**Table of mean nearest-neighbour distance, bulk modulus and shear modulus for crystals of four elements**

Using UPET 0.3.1 with PET-OMat-S+D3(BJ), we calculated the mean nearest-neighbour distance, bulk modulus and shear modulus for 13 crystals of four elements. The table shows what came out.

| crystal | structure | mean nearest-neighbour distance (Å) | bulk modulus (GPa) | shear modulus (GPa) |
|---|---|---|---|---|
| MnBi2Te2Se2 | R-3m | 2.8657 | 35.8 | 18 |
| Bi4SeS3Cl4 | Pm | 2.7441 | 25.0 | 9 |
| ZnCd2Te2Se | P3m1 | 2.6374 | 44.6 | 15 |
| Cd4TeSeS2 | I-42m | 2.6044 | 51.5 | 14 |
| MgZnBr3Cl | P-1 | 2.5768 | 23.3 | 12 |
| W4TeSe6S | Cm | 2.5193 | 55.3 | 35 |
| In4BSb3As2 | Cm | 2.4903 | 53.7 | 25 |
| AlGa2SbAs2 | P1 | 2.4874 | 61.8 | 36 |
| NbSeSBr2 | P-1 | 2.4666 | 27.4 | 16 |
| Al3In2AsP4 | R3m | 2.3971 | 74.8 | 37 |
| In4SeC2S | I-4 | 2.3037 | 76.5 | 36 |
| AlGa2BAs4 | Pm | 2.2746 | 77.8 | 47 |
| In2B3PN4 | Imm2 | 1.8333 | 192.6 | 89 |

The shear modulus spans from 9 GPa for Bi4SeS3Cl4 to 89 GPa for In2B3PN4. On the whole, the bulk modulus goes up with the shear modulus: where the shear modulus is higher, the bulk modulus tends to be higher too. MnBi2Te2Se2 and Cd4TeSeS2 go against this. Although MnBi2Te2Se2 has the higher shear modulus of the two, 18 GPa against 14 GPa, its bulk modulus is lower, 35.8 GPa against 51.5 GPa. If we split the table, the 3 crystals that contain boron come to a mean shear modulus of 54 GPa, compared with 23 GPa for the others.